### Calculated values of defect formation energy and maximum gap near the Fermi level for point defects in crystals that contain oxygen

Here I collect 16 point defects in crystals that contain oxygen and give their defect formation energy and maximum gap near the Fermi level, each calculated with PBE using VASP.

\begin{tabular}{lrrrr}
\hline
crystal & crystal structure & defect & defect formation energy (eV) & max. gap near the Fermi level (eV) \\
\hline
Zn2SiO4 & I-42d & Si vacancy, cell of 27 atoms & 14.0 & 1.86 \\
GeSnO4 & P2\_1/c & Ge vacancy, cell of 35 atoms & 11.1 & 1.06 \\
Ba2ZrTiO6 & Fm-3m & Ba vacancy, cell of 29 atoms & 8.4 & 2.23 \\
LiInSnO4 & Pmc2\_1 & In vacancy, cell of 27 atoms & 8.3 & 1.27 \\
MgZnO2 & Cm & Mg vacancy (site 3 of 4), cell of 31 atoms & 7.9 & 1.66 \\
Sc2ZnO4 & R3m & O vacancy (next to 3 Sc), cell of 27 atoms & 6.0 & 1.38 \\
Nb2O5 & C2/c & O vacancy (next to 3 Nb), cell of 27 atoms & 5.7 & 2.18 \\
SiO2 & P4\_2/mnm & F interstitial, cell of 25 atoms & 5.4 & 3.38 \\
Li3PO4 & Pmn2\_1 & O vacancy (site 1 of 3), cell of 31 atoms & 5.1 & 4.57 \\
Mg2Al3InO8 & Cm & O vacancy (site 6 of 8), cell of 55 atoms & 5.0 & 1.71 \\
NbPO5 & P4/nmm & O vacancy (next to 1 P), cell of 27 atoms & 4.5 & 2.50 \\
Ga3InO6 & Cm & O vacancy (site 2 of 6), cell of 29 atoms & 4.0 & 1.73 \\
CdAg2O4 & I4\_1/amd & Ag vacancy, cell of 27 atoms & 3.8 & 0.30 \\
Rb2SnO2 & P2\_12\_12\_1 & Rb vacancy (4-fold site), cell of 39 atoms & 2.2 & 2.31 \\
SrLi2Nb2O7 & Cmcm & H interstitial, cell of 25 atoms & 0.7 & 2.03 \\
VBi2AsO8 & I-4 & V-on-Bi antisite (site 2 of 2), cell of 24 atoms & -0.3 & 1.07 \\
\hline
\end{tabular}

Knowing the maximum gap near the Fermi level of a crystal in this table tells me little about its defect formation energy. Of all the crystals here, the O vacancy in Li3PO4 has the largest maximum gap near the Fermi level (4.57 eV), while the Ag vacancy in CdAg2O4 has the smallest (0.30 eV). Compare the Ge vacancy in GeSnO4 with the V-on-Bi antisite in VBi2AsO8. With 1.06 eV and 1.07 eV, the two are almost alike in maximum gap near the Fermi level, yet the defect formation energy is 11.1 eV for the Ge vacancy in GeSnO4 and -0.3 eV for the V-on-Bi antisite in VBi2AsO8. All defects here are neutral. Their energies refer to atoms exchanged with the pure elements.